## Calculated gap between filled and empty levels, change in volume per atom and maximum atomic spin moment of point defects in crystals that contain oxygen

Below are calculated values of gap between filled and empty levels, change in volume per atom and maximum atomic spin moment for 10 point defects in crystals that contain oxygen. All calculations used rVV10 in the unnamed code.

| crystal | crystal structure | defect | gap between filled and empty levels (eV) | change in volume (%) | max. spin moment of an atom (μB) |
|---|---|---|---|---|---|
| MoO3 | P2_1/m | In-doped, cell of 32 atoms | 0.43 | 0.83 | 1.3 |
| HgO | Pnma | P-doped, cell of 32 atoms | 0.30 | 2.81 | 0.3 |
| CrO3 | Ama2 | 16.7% N | 0.27 | −1.01 | 0.4 |
| NiO2 | CdI2 type | Co-doped, cell of 54 atoms | 0.25 | −0.15 | 0.7 |
| WMo3O12 | Pm | 2.08% P | 0.24 | 3.85 | 0.3 |
| PdN2O6 | P2_1/c | Ge-doped, cell of 36 atoms | 0.20 | 4.32 | 0.4 |
| CoH2O2 | C2/m | Fe-doped, cell of 50 atoms | 0.15 | 0.25 | 3.5 |
| AgNO2 | Imm2 | C-doped, cell of 32 atoms | 0.05 | −0.15 | 0.1 |
| CuSiO3 | Pmma | Li-doped, cell of 40 atoms | 0.00 | −1.35 | 0.6 |
| VClO | Pmmn | 12.5% Se, +1.5% biaxial strain in the (001) plane | 0.00 | 0.75 | 1.5 |

No clear relation between the change in volume per atom and the maximum atomic spin moment is apparent in these data. Fe-doped CoH2O2 has the largest maximum atomic spin moment in the table, 3.5 μB, and C-doped AgNO2 the smallest, 0.1 μB.